### Point defects in crystals that contain arsenic, distance to the site's neighbours and change in volume per atom

Data: distance to the site's neighbours and change in volume per atom of 7 point defects in crystals that contain arsenic, each value calculated in CP2K 2026.2 with revPBE+D3(BJ).

```
crystal,crystal structure,defect,mean distance to neighbours (Å),change in volume (%)
LaAs,rock salt,3.7% Ca,3.047,-0.2
Al4As3P,P-43m,"Zn-doped, cell of 32 atoms",2.411,-0.1
B2SbAs,R3m,"Sn-doped, cell of 28 atoms",2.219,-0.1
Al4Sb3As,P-43m,"Si-doped, cell of 32 atoms",2.577,-0.1
In6As5P,Pm,"Se-doped, cell of 24 atoms",2.741,1.4
Al5GaAs6,Pmm2,"Sn-doped, cell of 24 atoms",2.600,2.4
In4As3P,Amm2,12.5% Pb,2.725,2.5
```

The change in volume per atom does not follow the distance to the site's neighbours in any evident way in this table. Compare Si-doped Al4Sb3As and Sn-doped Al5GaAs6: distance to the site's neighbours 2.577 Å and 2.600 Å, change in volume per atom -0.1 % and 2.4 %. The first pair is close, the second is not.